# Crystals that contain platinum, computed density of states near the Fermi level and density

This table covers 9 crystals that contain platinum. The columns give density of states near the Fermi level and density, calculated with PBE+rVV10L in VASP 6.6.1.

```
crystal,DOS within 0.2 eV of the Fermi level (states/eV per atom),density (g/cm³)
AuPt (R-3m),0.602,19.772
AuPt (CsCl type),0.745,19.668
ZnPt3 (Cu3Au type),0.890,18.006
GaPt3 (Cu3Au type),0.667,17.953
InPt3 (Cu3Au type),0.779,17.724
ScPt (CsCl type),0.608,11.172
PtSe2 (CdI2 type),0.234,9.411
PtSnTe4 (P3m1),0.442,7.980
PtSnSe4 (P3m1),0.142,7.144
```

The density of states near the Fermi level is highest for ZnPt3 (0.890 states/eV per atom) and lowest for PtSnSe4 (0.142 states/eV per atom). A higher density mostly goes with a higher density of states near the Fermi level. AuPt (R-3m) and InPt3 break the trend. The density is higher for AuPt (R-3m) (19.772 g/cm³) than for InPt3 (17.724 g/cm³). The density of states near the Fermi level is lower for AuPt (R-3m) (0.602 states/eV per atom) than for InPt3 (0.779 states/eV per atom).